## Computed density of states near the Fermi level and substitution energy, point defects in crystals that contain boron

The table lists the density of states near the Fermi level and substitution energy of 13 point defects in crystals that contain boron, calculated with PBEsol in Quantum ESPRESSO.

\begin{tabular}{lrrrr}
\hline
crystal & crystal structure & defect & DOS within 0.4 eV of the Fermi level (states/eV per atom) & substitution energy (eV) \\
\hline
NbB2 & P6/mmm & Ti-doped, +1.2\% biaxial strain in the (0001) plane, cell of 24 atoms & 0.310 & -1.09 \\
LaB6 & Pm-3m & C-doped, cell of 28 atoms & 0.132 & 1.36 \\
Cr2AlB2 & Cmmm & Ga-doped, +1\% biaxial strain in the (100) plane, cell of 25 atoms & 0.538 & 0.67 \\
MnCoB4 & Pmm2 & Ru-doped, cell of 24 atoms & 0.299 & -0.18 \\
AlMoB & Cmcm & Pb-doped, cell of 30 atoms & 0.260 & 3.20 \\
Mg2WB6 & P6/mmm & Pb-doped, cell of 36 atoms & 0.234 & 3.70 \\
Fe2CoNi3B6 & Amm2 & Pd-doped, cell of 24 atoms & 0.491 & 1.13 \\
TaB2 & P6/mmm & W-doped, cell of 24 atoms & 0.309 & 1.74 \\
Ni2B & I4/mcm & P-doped, cell of 24 atoms & 0.564 & -0.16 \\
LaCd2Ru2B & P4/mmm & Ir-doped, cell of 24 atoms & 0.607 & -0.73 \\
YCo4B & P6/mmm & Hf-doped, cell of 36 atoms & 1.083 & -0.13 \\
HfB2 & P6/mmm & Cl-doped, cell of 24 atoms & 0.261 & 8.13 \\
Ti4Al2BC & P-3m1 & O-doped, cell of 32 atoms & 0.570 & -3.80 \\
\hline
\end{tabular}

Crystals with a higher density of states near the Fermi level mostly have a lower substitution energy. Hf-doped YCo4B and Ti-doped NbB2 go against it. Although the density of states near the Fermi level of Hf-doped YCo4B (1.083 states/eV per atom) is higher than that of Ti-doped NbB2 (0.310 states/eV per atom), its substitution energy (-0.13 eV) is higher than the -1.09 eV of Ti-doped NbB2.

With almost equal density of states near the Fermi level, 0.260 states/eV per atom for Pb-doped AlMoB and 0.261 states/eV per atom for Cl-doped HfB2, the two still differ clearly in substitution energy, 3.20 eV against 8.13 eV. Hf-doped YCo4B has the highest density of states near the Fermi level in the table, 1.083 states/eV per atom. C-doped LaB6 has the lowest density of states near the Fermi level, 0.132 states/eV per atom. The 3 crystals that contain cobalt have a mean density of states near the Fermi level of 0.624 states/eV per atom, the others one of 0.379 states/eV per atom. All defects are neutral. Their energies refer to atoms exchanged with the pure elements.